Below you will find 8 point defects in crystals that contain tin, together with their change in volume per atom, distance to the site's neighbours and maximum gap near the Fermi level. These numbers were calculated using the unnamed plane-wave code and r2SCAN.

\begin{tabular}{lrrrrr}
\hline
crystal & crystal structure & defect & change in volume (\%) & mean distance to neighbours (Å) & max. gap near the Fermi level (eV) \\
\hline
ScAuSn & half-Heusler & 6.25\% Y & 0.720 & 2.879 & 0.22 \\
Si3Sn & R3m & B-doped, cell of 32 atoms & -2.835 & 2.222 & 0.23 \\
SiSn & zinc blende & As-doped, cell of 32 atoms & -0.723 & 2.500 & 0.26 \\
SiSn6O8 & F-43m & 16.7\% Bi & -1.967 & 2.186 & 0.31 \\
SnC & P6\_3mc & 16.7\% Ga & -3.315 & 2.104 & 0.84 \\
ZrPtSn & half-Heusler & Pb-doped, cell of 48 atoms & 0.250 & 2.814 & 1.11 \\
Ba2SnO4 & I4/mmm & Se-doped, cell of 35 atoms & 5.723 & 2.492 & 2.81 \\
SnSiO4 & Cmmm & Al-doped, cell of 48 atoms & -1.677 & 1.926 & 3.30 \\
\hline
\end{tabular}

The distance to the site's neighbours and the change in volume per atom tend to rise together in this table, although not without exception. Compare B-doped Si3Sn with Al-doped SnSiO4. Although B-doped Si3Sn has the larger distance to the site's neighbours of the two (2.222 Å and 1.926 Å), its change in volume per atom of −2.835 % is smaller than the −1.677 % of Al-doped SnSiO4. Among the crystals in the table, 4 contain silicon. Their mean change in volume per atom is −1.800 %, whereas the mean for the others is 0.845 %.